## Calculated minimum direct gap, ionisation energy and electron affinity of films with (10-10) faces

The table lists the minimum direct gap, ionisation energy and electron affinity of 15 films with (10-10) faces, calculated with PBE in GPAW 26.7.0. The crystal structures were relaxed beforehand with PBEsol.

```
crystal,crystal structure,film,minimum direct gap (eV),ionisation energy (eV),electron affinity (eV)
SiO2(10-10),P3_121,10.0 Å,4.02,7.61,3.6
BN(10-10),wurtzite,8.8 Å,4.66,6.34,2.6
GaInS3(10-10),R32,7.4 Å,1.50,6.27,4.8
Cd3Se2S(10-10),–,"11 Å, S at the surface",1.34,5.90,4.6
Cd4Se3S(10-10),–,"15 Å, S at the surface",1.14,5.78,4.6
GaN(10-10),wurtzite,11.0 Å,1.72,5.71,4.0
AlP(10-10),wurtzite,13.4 Å,1.92,5.70,4.0
CdSe(10-10),wurtzite,3.7 Å,1.73,5.54,3.8
CdTe(10-10),wurtzite,4.0 Å,1.98,5.22,3.2
Ga3As2P(10-10),–,"10 Å, P at the surface",1.22,5.18,4.0
ZnTe(10-10),P6_422,9.9 Å,1.06,4.83,3.8
Ge(10-10),P6_3/mmc,"3.5 Å, H-capped",1.58,4.71,3.1
GaSb(10-10),–,"11 Å, Sb at the surface",0.68,4.46,4.0
K2HfSb2S6(10-10),P-3,5.9 Å,0.98,4.32,3.4
BaNaP(10-10),P-62m,13.6 Å,0.60,2.37,1.8
```

The largest minimum direct gap in the table belongs to BN(10-10) (4.66 eV), the smallest to BaNaP(10-10) (0.60 eV). The ionisation energy and the minimum direct gap broadly increase together across the table. Compare GaInS3(10-10) and CdTe(10-10). The ionisation energy is higher for GaInS3(10-10) (6.27 eV) than for CdTe(10-10) (5.22 eV), while the minimum direct gap is smaller for GaInS3(10-10) (1.50 eV) than for CdTe(10-10) (1.98 eV).